In this experiment 20 crystals of space group I4/mmm were calculated with r2SCAN in the unnamed code, and their basal-plane phonon-limited resistivity at 300 K, basal-plane product of resistivity and mean free path, formation energy and Drude plasma energy are set out below.

```
crystal   basal-plane phonon-limited resistivity at 300 K (μΩ cm)  basal-plane product of resistivity and mean free path (×10⁻¹⁶ Ω m²)  formation energy (eV/atom)  Drude plasma energy (eV)
Pt3W                                                           15                                                                  7.9                     −0.2497                      5.17
Al3Cu                                                           4                                                                  5.9                     −0.0328                     10.59
Ta3Mo2                                                          9                                                                  5.9                     −0.1727                      7.06
InAg3                                                           5                                                                  9.1                     −0.0484                      8.73
InAu3                                                          11                                                                  9.1                     −0.1330                      8.26
Pt2Si                                                           5                                                                 17.3                     −0.7694                      7.36
LaRh2Ge2                                                       34                                                                 23.2                     −0.9694                      4.06
ZrHf2C3                                                        16                                                                 32.1                     −1.1126                      3.34
V2Ga                                                           21                                                                  7.5                     −0.2467                      4.04
SrPd2Ge2                                                       35                                                                 10.9                     −0.7353                      5.43
TiIr3                                                          23                                                                  9.5                     −0.6445                      5.05
Ta3W2                                                           9                                                                  5.7                     −0.0856                      7.13
Nb3Cu2                                                         19                                                                  9.0                      0.0323                      4.97
Ag3Pd                                                           2                                                                 10.8                     −0.0733                      7.44
NiCu3                                                           3                                                                  8.7                      0.0294                      6.25
TiTaAl2                                                        16                                                                 11.0                     −0.3858                      4.98
TiMo2                                                           8                                                                  6.3                     −0.1541                      6.15
AlCu3                                                           4                                                                  7.3                     −0.1973                      8.64
V3Cu2                                                          31                                                                  8.6                      0.0116                      3.92
Cu3Pt                                                           3                                                                 10.2                     −0.1439                      6.57
```

Sorting the table by Drude plasma energy shows the basal-plane phonon-limited resistivity at 300 K decreasing for the most part. The tendency fails for SrPd2Ge2 relative to ZrHf2C3: the Drude plasma energy is higher for SrPd2Ge2 (5.43 eV, as against 3.34 eV), whereas the basal-plane phonon-limited resistivity at 300 K is higher (35 μΩ cm, as against 16 μΩ cm).

A mean Drude plasma energy of 8.07 eV is found for the 3 crystals that contain aluminium, and of 5.94 eV for the rest. Of the crystals in the table, Al3Cu has the highest Drude plasma energy, at 10.59 eV, and ZrHf2C3 the lowest, at 3.34 eV.